### Table of crystals that contain tantalum with density, mean nearest-neighbour distance and maximum atomic spin moment

I computed density, mean nearest-neighbour distance and maximum atomic spin moment for 9 crystals that contain tantalum with PBE, using the unnamed plane-wave code. The results are in the table.

| crystal | structure | density (g/cm³) | mean nearest-neighbour distance (Å) | max. spin moment of an atom (μB) |
|---|---|---|---|---|
| Ti2TaVO8 | P1 | 5.7 | 1.92 | 1.32 |
| DyTaO4 | P2/c | 8.9 | 1.99 | 4.86 |
| TaIr2RuO8 | Cmm2 | 9.8 | 1.99 | 0.47 |
| GdTaO4 | P2/c | 8.6 | 2.00 | 6.82 |
| TaVC2 | P3m1 | 8.5 | 2.02 | 0.28 |
| TaFe2 | P6_3/mmc | 12.5 | 2.52 | 1.36 |
| TaAl2Co3 | Pmma | 8.9 | 2.54 | 0.70 |
| Ta3Mn3Sb2 | Pmm2 | 11.8 | 2.60 | 2.38 |
| Hf2Ta3MnSb2 | Pm | 13.2 | 2.71 | 2.00 |

Crystals with a larger mean nearest-neighbour distance mostly have a higher density too. Compare TaVC2 and DyTaO4. The mean nearest-neighbour distance of TaVC2 is larger (2.02 Å against 1.99 Å), but its density, 8.5 g/cm³, is lower than that of DyTaO4, 8.9 g/cm³.